# Computed density of states near the Fermi level, substitution energy, change in volume per atom and maximum atomic spin moment of iron-doped crystals

The table below lists the density of states near the Fermi level, substitution energy, change in volume per atom and maximum atomic spin moment of 7 iron-doped crystals. All values were calculated with PBEsol in VASP 6.6.1.

```
crystal,crystal structure,defect,DOS within 0.4 eV of the Fermi level (states/eV per atom),substitution energy (eV),change in volume (%),max. spin moment of an atom (μB)
Pt2Si,Fmmm,"Fe-doped, +1.2% biaxial strain in the (110) plane, cell of 24 atoms",0.35,1.25,-0.377,0.6
Sr3CrN3,P6_3/m,"Fe-doped, cell of 28 atoms",0.31,1.15,-0.774,1.5
ScNi2,cubic Laves,"Fe-doped, cell of 24 atoms",0.83,0.61,0.281,1.8
NaAlSi,P4/nmm,"Fe-doped, +0.75% biaxial strain in the (001) plane, cell of 24 atoms",0.31,0.58,-0.454,2.0
Mo,bcc,"Fe-doped, cell of 32 atoms",0.66,0.60,-0.717,2.4
Co3Ru,P6_3/mmc,"Fe-doped, cell of 24 atoms",1.40,-0.35,-0.835,2.5
Ni,fcc,"Fe-doped, cell of 27 atoms",1.39,-0.40,0.268,2.7
```

The table shows a tendency for the substitution energy to decrease as the maximum atomic spin moment increases, such that crystals with a larger maximum atomic spin moment mostly have a lower substitution energy. A counterexample is provided by Fe-doped Mo and Fe-doped NaAlSi. With a maximum atomic spin moment of 2.4 μB, Fe-doped Mo exceeds the 2.0 μB of Fe-doped NaAlSi in this respect, yet its substitution energy is higher: 0.60 eV, as opposed to 0.58 eV for Fe-doped NaAlSi. Of all the entries, Fe-doped Ni shows the largest maximum atomic spin moment (2.7 μB), while Fe-doped Pt2Si shows the smallest maximum atomic spin moment (0.6 μB). The defects are treated as neutral, and their energies refer to the exchange of atoms with the pure elements.